This table lists band gap and ionisation energy for 10 films that contain silicon, all calculated with optB88-vdW in SIESTA 5.4.2. The geometries come from an earlier relaxation with PBE.

```json
[
  {"crystal": "TiPtSi(110)", "crystal structure": "half-Heusler", "film": "10.4 Å", "band gap (eV)": 0.161, "ionisation energy (eV)": 4.055},
  {"crystal": "SiGe5(010)", "crystal structure": "Imm2", "film": "18.2 Å, H-capped", "band gap (eV)": 0.498, "ionisation energy (eV)": 4.497},
  {"crystal": "ZrSiC2(11-20)", "crystal structure": "P6_3mc", "film": "6.6 Å", "band gap (eV)": 0.704, "ionisation energy (eV)": 3.426},
  {"crystal": "ZnSiN2(11-20)", "crystal structure": "R3m", "film": "7.6 Å", "band gap (eV)": 1.282, "ionisation energy (eV)": 5.721},
  {"crystal": "Si5Ge(11-20)", "crystal structure": "P3m1", "film": "5.9 Å, H-capped", "band gap (eV)": 1.600, "ionisation energy (eV)": 5.044},
  {"crystal": "SiC(110)", "crystal structure": "zinc blende", "film": "6.2 Å, H-capped", "band gap (eV)": 2.641, "ionisation energy (eV)": 5.408},
  {"crystal": "MgSiN2(010)", "crystal structure": "Pna2_1", "film": "6.5 Å", "band gap (eV)": 2.711, "ionisation energy (eV)": 5.501},
  {"crystal": "Si2CN4(100)", "crystal structure": "Aea2", "film": "13.8 Å", "band gap (eV)": 3.691, "ionisation energy (eV)": 6.750},
  {"crystal": "SiO2(110)", "crystal structure": "I-4", "film": "12.5 Å", "band gap (eV)": 3.833, "ionisation energy (eV)": 8.291},
  {"crystal": "SiGeO4(110)", "crystal structure": "C222_1", "film": "10.2 Å", "band gap (eV)": 3.883, "ionisation energy (eV)": 8.550}
]
```

SiGeO4(110) has the highest ionisation energy here, 8.550 eV. At the other end is ZrSiC2(11-20), with 3.426 eV. Roughly speaking, crystals with a higher ionisation energy tend to have a larger band gap too. ZnSiN2(11-20) and SiC(110) don't follow the trend. The ionisation energy of ZnSiN2(11-20) is 5.721 eV, that of SiC(110) 5.408 eV, yet ZnSiN2(11-20) has the smaller band gap: 1.282 eV against 2.641 eV.